Crystals of space group Pmm2 that contain antimony: lattice parameter a and density

With r2SCAN+D3(BJ) in VASP, we calculate the lattice parameter a and density of 8 crystals of space group Pmm2 that contain antimony and list them below. The column of mean atomic mass needs no calculation. We read it off the formula.

```
crystal      a (Å)  density (g/cm³)  mean atomic mass (u)
Al4B4SbN7   2.9026              3.0                 23.19
AlB3Sb4     3.8576              4.5                 68.31
SiGeSb2Cl2  3.8878              3.9                 69.19
AlB7Sb8     3.7893              4.6                 67.30
AlB3SbN3    2.8499              3.6                 27.90
AlInSbAs    4.2857              5.0                 84.62
AlGaIn2Sb4  4.4666              5.3                101.67
B7SbP8      3.2563              2.7                 27.83
```

AlGaIn2Sb4 has the largest lattice parameter a in the table, 4.4666 Å, and AlB3SbN3 has the smallest lattice parameter a, 2.8499 Å. On the whole, the crystals with the larger lattice parameter a also have the higher mean atomic mass. Compare Al4B4SbN7 and AlB3SbN3. The lattice parameter a of Al4B4SbN7 is larger, 2.9026 Å against 2.8499 Å, but its mean atomic mass is lower: 23.19 u against 27.90 u.

These calculations do not show which of the crystals can actually be made, and some are known only on paper.